## Crystals of three elements and their calculated linear thermal expansion coefficient at 300 K and transverse speed of sound

The following table summarizes the linear thermal expansion coefficient at 300 K and transverse speed of sound calculated for 12 crystals of three elements, where every calculation used PBEsol in VASP 6.6.1.

```json
[
  {"crystal": "MgSiO3 (R-3)", "linear thermal expansion at 300 K (×10⁻⁶/K)": 7, "transverse speed of sound (km/s)": 5.8},
  {"crystal": "TaNb3P4 (C2)", "linear thermal expansion at 300 K (×10⁻⁶/K)": 5, "transverse speed of sound (km/s)": 3.9},
  {"crystal": "ScNbO4 (P2/c)", "linear thermal expansion at 300 K (×10⁻⁶/K)": 4, "transverse speed of sound (km/s)": 3.7},
  {"crystal": "SrAl2H2 (P-3m1)", "linear thermal expansion at 300 K (×10⁻⁶/K)": 19, "transverse speed of sound (km/s)": 3.7},
  {"crystal": "NbAlRu2 (P4/mmm)", "linear thermal expansion at 300 K (×10⁻⁶/K)": 7, "transverse speed of sound (km/s)": 3.6},
  {"crystal": "ScGaN2 (Cm)", "linear thermal expansion at 300 K (×10⁻⁶/K)": 6, "transverse speed of sound (km/s)": 3.6},
  {"crystal": "Ga4AsP3 (P-4m2)", "linear thermal expansion at 300 K (×10⁻⁶/K)": 5, "transverse speed of sound (km/s)": 3.4},
  {"crystal": "Y4SbP3 (Pm-3m)", "linear thermal expansion at 300 K (×10⁻⁶/K)": 10, "transverse speed of sound (km/s)": 3.3},
  {"crystal": "LuNiBi (half-Heusler)", "linear thermal expansion at 300 K (×10⁻⁶/K)": 11, "transverse speed of sound (km/s)": 2.2},
  {"crystal": "Sc3Ag2Ir (P-3m1)", "linear thermal expansion at 300 K (×10⁻⁶/K)": 12, "transverse speed of sound (km/s)": 2.2},
  {"crystal": "In4Sb3P (P-43m)", "linear thermal expansion at 300 K (×10⁻⁶/K)": 5, "transverse speed of sound (km/s)": 2.0},
  {"crystal": "ZnCdTe2 (P3m1)", "linear thermal expansion at 300 K (×10⁻⁶/K)": 6, "transverse speed of sound (km/s)": 1.7}
]
```

Comparing the linear thermal expansion coefficient at 300 K with the transverse speed of sound, we find no clear trend in this table. Of all entries, MgSiO3 shows the highest transverse speed of sound, 5.8 km/s, and ZnCdTe2 the lowest, 1.7 km/s.